### Calculated density of states near the Fermi level and volume per atom for crystals of space group P4/mmm

Below, the table shows the density of states near the Fermi level and volume per atom of 20 crystals of space group P4/mmm, as we calculate them with PBEsol in VASP. The column for mean atomic mass needs no calculation, since the formula alone determines it.

```
crystal    DOS within 0.2 eV of the Fermi level (states/eV per atom)  volume per atom (Å³)  mean atomic mass (u)
TlCu4Se3                                                       0.332                18.554                  86.9
Zr2AgPt                                                        1.000                18.831                 121.3
CaNiO2                                                         0.594                11.142                  32.7
FeSi2                                                          0.361                12.217                  37.3
Mn6GaSnC2                                                      0.768                11.002                  54.2
Ti2PtW                                                         0.616                15.171                 118.7
FeCo6Pt                                                        1.183                11.165                  75.6
K2HfMoO6                                                       0.108                12.935                  44.9
TaMoN2                                                         0.561                10.218                  76.2
InCdTeSe                                                       0.222                25.729                 108.5
TaWN2                                                          0.487                10.276                  98.2
CeSm                                                           5.110                27.136                 145.2
In4NiAu                                                        0.371                21.113                 119.2
HfCdSeO2                                                       0.227                17.631                  80.4
TiZn2Co                                                        0.935                13.035                  59.4
AuBi                                                           0.414                22.953                 203.0
Al4PtRh                                                        0.425                16.975                  67.7
CoCu6Pt                                                        0.797                11.764                  79.4
Ta6PtRh                                                        0.824                16.832                 173.0
SmY                                                            4.094                31.893                 119.6
```

The largest volume per atom we find is that of SmY, 31.893 Å³, and the smallest volume per atom is that of TaMoN2, 10.218 Å³. As a rule, the table shows a higher mean atomic mass for crystals whose volume per atom is larger. The trend breaks for TiZn2Co and TaWN2. Although the volume per atom of TiZn2Co is larger (13.035 Å³, compared with 10.276 Å³ for TaWN2), the mean atomic mass of TiZn2Co is lower (59.4 u, compared with 98.2 u). Averaged over the 3 crystals that contain cobalt, the volume per atom is 11.988 Å³. For the remaining crystals, the mean is 17.683 Å³. The volume per atom is almost the same for Al4PtRh (16.975 Å³) and Ta6PtRh (16.832 Å³). Their mean atomic masses, 67.7 u and 173.0 u, are clearly different.

Calculations of this kind do not show whether all of these crystals can be made, and some of them exist only on paper.